Results for crystals that contain tungsten: formation energy, density and volume per atom

Calculations with r2SCAN+D3(BJ) in VASP yield the formation energy, density and volume per atom for 10 crystals that contain tungsten. These values make up the table.

```
crystal      structure  formation energy (eV/atom)  density (g/cm³)  volume per atom (Å³)
WTeSe            P-3m1                     −0.3180              9.4                22.907
Ta2W2TeSe7          Pm                     −0.6892              8.9                21.924
TaWSe3S           P3m1                     −0.8483              8.5                20.651
WMoTe4          Pmn2_1                     −0.2027              8.4                25.950
NbW3TeSe4S3         Cm                     −0.7540              8.0                20.524
NbWSe4           P-6m2                     −0.7844              7.7                21.253
TiW3Te4S4           Pm                     −0.5628              7.7                22.243
NbVReWS8          Pmm2                     −0.9429              6.0                17.782
WMo3SeS7            Cm                     −0.9983              5.9                18.220
WMoS6             P4cc                     −0.4891              4.1                23.724
```

Of all crystals in the table, WMoTe4 has the largest volume per atom, at 25.950 Å³. The smallest volume per atom belongs to NbVReWS8, at 17.782 Å³. The formation energy broadly follows the volume per atom. The tendency does not hold for TaWSe3S and NbW3TeSe4S3. Although the volume per atom is larger for TaWSe3S, at 20.651 Å³ compared with 20.524 Å³, its formation energy of −0.8483 eV/atom is lower than the −0.7540 eV/atom of NbW3TeSe4S3. Averaged over the 6 crystals that contain sulfur, the volume per atom is 20.524 Å³. For the remaining crystals the mean is 23.008 Å³. These calculations say nothing about whether every crystal listed can be made. A few exist only on paper.